For 8 crystals that contain gallium, the effective hole mass, minimum direct gap and effective electron mass were computed with vdW-DF-cx in SIESTA 5.4.2. The table shows them. The structures used here were relaxed beforehand with PBE.

| crystal | structure | hole mass (mₑ) | minimum direct gap (eV) | electron mass (mₑ) |
|---|---|---|---|---|
| CaGa2Si2O8 | P-3c1 | 2.73 | 3.79 | 0.446 |
| LiMg6GaO8 | P4/mmm | 1.41 | 2.83 | 0.432 |
| GaIn2BN4 | Pm | 0.23 | 0.50 | 0.101 |
| AlGa2N3 | Cc | 0.47 | 2.39 | 0.201 |
| AlGa5N6 | P31m | 0.44 | 2.13 | 0.185 |
| GaAlSb2 | Cm | 0.08 | 0.48 | 0.033 |
| Ga3InN4 | Pc | 0.30 | 0.97 | 0.105 |
| Ga3AlN4 | Pc | 0.47 | 2.28 | 0.196 |

Of the crystals in the table, CaGa2Si2O8 has the largest minimum direct gap, 3.79 eV, and GaAlSb2 the smallest minimum direct gap, 0.48 eV. The effective electron mass and the minimum direct gap put the crystals in one and the same order.